The following table holds maximum zone-centre phonon frequency without LO shift and lattice parameter a of 11 crystals with the rock-salt structure, as computed with rSCAN in VASP. The mean atomic mass is not a calculated result. It follows directly from the formula.

| crystal | max. phonon at Γ, no LO shift (cm⁻¹) | a (Å) | mean atomic mass (u) |
|---|---|---|---|
| HfN | 504.5 | 4.51 | 96 |
| ScN | 319.1 | 4.50 | 29 |
| YS | 291.2 | 5.52 | 60 |
| InN | 276.4 | 4.65 | 64 |
| YSe | 206.2 | 5.75 | 84 |
| KF | 199.9 | 5.30 | 29 |
| YAs | 176.8 | 5.82 | 82 |
| KCl | 148.7 | 6.28 | 37 |
| AgCl | 116.4 | 5.53 | 72 |
| CsCl | 101.4 | 7.00 | 84 |
| PbS | 65.2 | 5.95 | 120 |

HfN has the highest maximum zone-centre phonon frequency without LO shift in the table, at 504.5 cm⁻¹, and PbS the lowest, at 65.2 cm⁻¹. The lattice parameter a and the maximum zone-centre phonon frequency without LO shift tend to move in opposite directions: a larger lattice parameter a usually comes with a lower maximum zone-centre phonon frequency without LO shift. YAs and AgCl do not fit the tendency. With the larger lattice parameter a (5.82 Å against 5.53 Å), YAs still has the higher maximum zone-centre phonon frequency without LO shift (176.8 cm⁻¹ against 116.4 cm⁻¹).